Crystals that contain carbon compared by density and maximum zone-centre phonon frequency without LO shift

Listed below are 7 crystals that contain carbon with their density and maximum zone-centre phonon frequency without LO shift, each worked out in VASP with rev-vdW-DF2.

<table>
<tr><th>crystal</th><th>density (g/cm³)</th><th>max. phonon at Γ, no LO shift (cm⁻¹)</th></tr>
<tr><td>CO (P2_13)</td><td>1.10</td><td>2123</td></tr>
<tr><td>AgC12 (P6/mmm)</td><td>2.73</td><td>1566</td></tr>
<tr><td>TiSiC2 (P-6m2)</td><td>3.63</td><td>783</td></tr>
<tr><td>SnC (P-6m2)</td><td>5.74</td><td>705</td></tr>
<tr><td>Ta2C (CdI2 type)</td><td>14.98</td><td>653</td></tr>
<tr><td>SnPbCO (P3m1)</td><td>7.64</td><td>561</td></tr>
<tr><td>WC (rock salt)</td><td>15.56</td><td>406</td></tr>
</table>

The maximum zone-centre phonon frequency without LO shift and the density mostly pull in opposite directions here: a higher maximum zone-centre phonon frequency without LO shift usually comes with a lower density. Not every crystal fits, though. Ta2C has a higher maximum zone-centre phonon frequency without LO shift than SnPbCO (653 cm⁻¹ against 561 cm⁻¹), yet a higher density (14.98 g/cm³ against 7.64 g/cm³).